In this table you will find 16 crystals that contain vanadium. I computed their formation energy, density and volume per atom with PBE, running SIESTA.

```
crystal,structure,formation energy (eV/atom),density (g/cm³),volume per atom (Å³)
V2GeSn,P3m1,0.3909,6.149,19.8
YVCoCu,Amm2,0.1140,6.381,17.1
VMo4,Fmmm,-0.0639,9.377,15.4
Hf2VWSi4,Pmmm,-0.2060,9.297,15.7
VW2Si6,Fmmm,-0.3731,8.024,13.5
VW2MoSi8,P-1,-0.4007,7.564,13.5
Ti3VSi4,Pmmm,-0.4752,4.446,14.3
VSi2,P6_422,-0.4950,4.611,12.9
VPt7Si5Ge3,Pm,-0.5078,11.585,15.9
VMo2N3,P-3m1,-0.8405,8.143,9.7
Ti5VC6,C2/m,-0.8808,5.018,10.0
TaNb2V3N6,P-6,-1.3293,7.841,10.7
Ti2V2CN3,Pmm2,-1.3998,5.598,9.3
ScVSn2O6,P4/mmm,-2.0548,5.611,12.7
V2ZnO4,I4_1/amd,-2.1507,5.106,10.7
VWO4,Pmn2_1,-2.2776,7.669,10.8
```

On the whole, crystals with a higher formation energy also have a larger volume per atom, though the rule is not strict. Not every pair fits. For VW2Si6 and VPt7Si5Ge3 the formation energy is -0.3731 eV/atom and -0.5078 eV/atom, the volume per atom 13.5 Å³ and 15.9 Å³, so VW2Si6 has the smaller volume per atom in spite of its higher formation energy. I find the highest formation energy for V2GeSn, at 0.3909 eV/atom, and the lowest for VWO4, at -2.2776 eV/atom.